**Calculated maximum gap near the Fermi level and maximum atomic spin moment for point defects in crystals that contain sulfur**

For 9 point defects in crystals that contain sulfur, I calculated maximum gap near the Fermi level and maximum atomic spin moment with r2SCAN in VASP 6.6.1, and the table collects them. For the structures themselves, a prior relaxation with PBEsol was used.

\begin{tabular}{lrrrr}
\hline
crystal & crystal structure & defect & max. gap near the Fermi level (eV) & max. spin moment of an atom (μB) \\
\hline
MnS & R-3m & Se-doped, cell of 28 atoms & 1.4 & 4.273 \\
CrCuS2 & R3m & S-on-Cu antisite, cell of 28 atoms & 0.7 & 3.000 \\
Li2VCuS4 & P-42m & Mo-doped, cell of 32 atoms & 1.2 & 0.683 \\
MgCdSeS & R3m & As-doped, cell of 28 atoms & 1.3 & 0.317 \\
Na3AuS2 & R-3c & 25\% As & 2.0 & 0.308 \\
Al2CdS4 & I-4 & Cd vacancy, cell of 34 atoms & 3.0 & 0.258 \\
LiCSN & P6\_3mc & Pb-doped, cell of 32 atoms & 2.7 & 0.249 \\
Li3BiS3 & R3c & 25\% Pb & 2.4 & 0.179 \\
AlGa5Se3S3 & – & Se-on-Ga antisite (next to 1 Al, 2 S and 1 Se), sheet, cell of 36 atoms & 1.7 & 0.142 \\
\hline
\end{tabular}

For the S-on-Cu antisite in CrCuS2 the maximum gap near the Fermi level is 0.7 eV, the smallest in the set, whereas the Cd vacancy in Al2CdS4 reaches 3.0 eV, the largest. By and large, the maximum atomic spin moment is smaller for crystals whose maximum gap near the Fermi level is larger. Compare the Cd vacancy in Al2CdS4 with the Se-on-Ga antisite in AlGa5Se3S3: the Cd vacancy in Al2CdS4 has the larger maximum gap near the Fermi level, 3.0 eV against 1.7 eV, while its maximum atomic spin moment of 0.258 μB is larger than the 0.142 μB of the Se-on-Ga antisite in AlGa5Se3S3. Se-doped MnS and Mo-doped Li2VCuS4 break the pattern as well. The maximum gap near the Fermi level of Se-doped MnS is larger, at 1.4 eV compared with 1.2 eV, but its maximum atomic spin moment (4.273 μB) is larger than that of Mo-doped Li2VCuS4 (0.683 μB).